A table of density and mean nearest-neighbour distance for crystals that contain oxygen

Calculations with PET-MAD-S 1.6 in UPET 0.3.1 supply the density and mean nearest-neighbour distance of 12 crystals that contain oxygen, which the following table sets side by side. The formula alone fixes the mean atomic mass, so this column is not a computed result.

| crystal | mean atomic mass (u) | density (g/cm³) | mean nearest-neighbour distance (Å) |
|---|---|---|---|
| WMoO6 (P4/n) | 47 | 5.7 | 1.80 |
| GeO2 (C222_1) | 35 | 3.6 | 1.73 |
| LaV2InO8 (I-4m2) | 40 | 4.9 | 1.81 |
| AlCuMo2O8 (P2) | 34 | 5.5 | 1.85 |
| SiO2 (Pna2_1) | 20 | 2.3 | 1.61 |
| PbTiO3 (Amm2) | 61 | 8.0 | 1.97 |
| ReMoO6 (P6/mmm) | 47 | 5.4 | 1.87 |
| Ca3PbO (Pm-3m) | 69 | 5.0 | 2.62 |
| TaSbO5 (P2/m) | 55 | 7.4 | 1.94 |
| ZrTiO4 (R-3m) | 34 | 5.6 | 2.10 |
| InAu7O4 (C2/m) | 130 | 11.6 | 2.07 |
| BaSrTa2O6 (Amm2) | 68 | 8.5 | 2.17 |

Crystals with a larger mean nearest-neighbour distance mostly have a higher mean atomic mass as well. Compare ZrTiO4 with WMoO6. The mean nearest-neighbour distance is larger for ZrTiO4, 2.10 Å against 1.80 Å, and still the mean atomic mass of ZrTiO4 is lower: 34 u against 47 u. A further counterexample comes from BaSrTa2O6 and InAu7O4. BaSrTa2O6 carries the larger mean nearest-neighbour distance (2.17 Å against 2.07 Å), and still its mean atomic mass comes out lower, at 68 u compared with 130 u for InAu7O4.